Computed maximum zone-centre phonon frequency without LO shift and mean nearest-neighbour distance for crystals of three elements

We calculated the maximum zone-centre phonon frequency without LO shift and mean nearest-neighbour distance of 10 crystals of three elements with MACE-MPA-0 in MACE, and the results are listed below.

| crystal | structure | max. phonon at Γ, no LO shift (cm⁻¹) | mean nearest-neighbour distance (Å) |
|---|---|---|---|
| LiGa2Ir | Heusler | 326 | 2.63 |
| Li8RhO6 | P6_3cm | 598 | 1.94 |
| MnCoPd2 | Pmmm | 201 | 2.68 |
| BeCuO2 | I-42d | 647 | 1.74 |
| TiRu2W | Pmma | 299 | 2.60 |
| Co3PtSi4 | Amm2 | 368 | 2.34 |
| InTlBi2 | P4/mmm | 77 | 3.32 |
| TiWSi4 | F222 | 391 | 2.53 |
| Mn2FeSb | F-43m | 202 | 2.60 |
| SnPb5Te6 | C2/m | 101 | 3.25 |

The maximum zone-centre phonon frequency without LO shift and the mean nearest-neighbour distance mostly pull in opposite directions here: a higher maximum zone-centre phonon frequency without LO shift usually comes with a smaller mean nearest-neighbour distance. Not all crystals follow this pattern. The maximum zone-centre phonon frequency without LO shift is higher for LiGa2Ir (326 cm⁻¹) than for Mn2FeSb (202 cm⁻¹), whereas the mean nearest-neighbour distance of LiGa2Ir (2.63 Å) is larger than that of Mn2FeSb (2.60 Å).